Below are shear modulus and density for 12 crystals that contain magnesium. All numbers come from PET-OMat-S calculations run in UPET.

```
crystal	structure	shear modulus (GPa)	density (g/cm³)
CaMgSc4Se8	F-43m	14	3.91
MgAu	CsCl type	33	10.18
CsMgF3	cubic perovskite	37	4.62
MgSb2C2	P-3m1	20	5.13
BaSrMgReO6	F-43m	68	6.69
MgMnW2O8	P-1	62	6.73
Ca2LiMg2B3N6	Fmmm	30	2.60
MgO	wurtzite	47	2.74
MgMn6Al2GaAs3	P-6m2	70	6.25
MgTaPt2	P4/mmm	80	15.29
LiMg2	P-62m	14	1.43
Mg4BeCdTe6	Cm	14	4.18
```

- Mean shear modulus: 59 GPa for the 3 crystals that contain oxygen, 35 GPa for all others.
- Broadly, where the density is higher, the shear modulus is higher too.
- Not every pair fits. MgSb2C2 has 5.13 g/cm³ for the density and MgO has 2.74 g/cm³, but the shear modulus of MgSb2C2 (20 GPa) is lower than that of MgO (47 GPa).